## Computed volume per atom and density of states near the Fermi level of crystals that contain lead

For 11 crystals that contain lead we computed the volume per atom and density of states near the Fermi level at the PBE level in GPAW 26.7.0. The results are given in the following table. The mean atomic mass in the table comes straight from the formula, not from the calculations.

\begin{tabular}{lrrrr}
\hline
crystal & structure & volume per atom (Å³) & DOS within 0.2 eV of the Fermi level (states/eV per atom) & mean atomic mass (u) \\
\hline
SiGePbC & R3m & 20.5 & 0.091 & 79.98 \\
NiPb2 & Pnnm & 24.2 & 0.578 & 157.70 \\
PbSbO3 & cubic perovskite & 14.9 & 0.148 & 75.39 \\
RhPb2 & I4/mcm & 22.8 & 0.571 & 172.44 \\
NbRuPb2O6 & P4/mmm & 13.1 & 0.281 & 70.44 \\
HgPbTe2 & R-3m & 31.9 & 0.338 & 165.75 \\
InPb3 & Fm-3m & 30.7 & 0.631 & 184.10 \\
TiCrPb2O6 & P4/mmm & 12.1 & 0.313 & 61.03 \\
SiPb & I-4m2 & 24.6 & 0.491 & 117.64 \\
Mg3PbS4 & Pm-3m & 20.7 & 0.021 & 51.04 \\
CdAg2Pb & Pmm2 & 22.1 & 0.311 & 133.84 \\
\hline
\end{tabular}

Looking at the volume per atom, HgPbTe2 comes out on top with 31.9 Å³, and TiCrPb2O6 comes last with 12.1 Å³. As a rule of thumb for this table, the higher the mean atomic mass, the larger the volume per atom, although the trend is not strict. For PbSbO3 against Mg3PbS4 it works the other way: the higher mean atomic mass belongs to PbSbO3 (75.39 u against 51.04 u), but the volume per atom of PbSbO3 is smaller (14.9 Å³ against 20.7 Å³). Among the 3 crystals that contain oxygen, the mean volume per atom comes to 13.4 Å³. The other crystals reach a mean of 24.7 Å³.